### Density, mean nearest-neighbour distance and density of states near the Fermi level across crystals that contain nickel

The numbers below are calculated, not measured. They give density, mean nearest-neighbour distance and density of states near the Fermi level for 17 crystals that contain nickel, from WC runs in SIESTA. The mean atomic mass follows from the formula alone. The calculations don't give it.

```
crystal      structure  density (g/cm³)  mean atomic mass (u)  mean nearest-neighbour distance (Å)  DOS within 0.2 eV of the Fermi level (states/eV per atom)
NiAu         CsCl type            15.37                127.83                                 2.62                                                      1.402
NiRhRu2           Pmmm            11.72                 90.94                                 2.54                                                      1.377
NiRu            P4/mmm            11.06                 79.88                                 2.57                                                      1.364
KNi2Se2         I4/mmm             5.35                 62.89                                 2.57                                                      1.190
NiO           P4_2/mnm             5.71                 37.35                                 1.88                                                      1.106
Ti5NiSi2B         Amm2             4.96                 40.56                                 2.38                                                      0.948
LaNiSi          I4_1md             6.34                 75.23                                 2.57                                                      0.779
ZrNi2Sn       P6_3/mmc             8.72                 81.83                                 2.59                                                      0.688
NiTe         NiAs type             8.48                 93.15                                 2.64                                                      0.640
Al3GaFeNi3        P4mm             6.72                 47.82                                 2.48                                                      0.585
TiNi2PtSi4          Pm             7.16                 59.08                                 2.36                                                      0.580
Ni3Sn2Bi2         C2/m            10.25                118.78                                 2.64                                                      0.482
AlNiCu            P3m1             6.91                 49.74                                 2.46                                                      0.457
NiCuSn2           Pnnm             8.55                 89.91                                 2.56                                                      0.417
NiCu7            Fm-3m             9.42                 62.94                                 2.50                                                      0.316
In2NiAg2Au        P3m1            11.21                116.84                                 2.73                                                      0.306
Ni2Pt2Si3Ge         Pm             9.95                 83.05                                 2.34                                                      0.261
```

In this set, mean nearest-neighbour distance and density of states near the Fermi level look unrelated. The highest density of states near the Fermi level in the table belongs to NiAu (1.402 states/eV per atom). The lowest belongs to Ni2Pt2Si3Ge (0.261 states/eV per atom). I split the table. The 3 crystals that contain copper average 0.397 states/eV per atom in density of states near the Fermi level. The remaining ones average 0.836 states/eV per atom.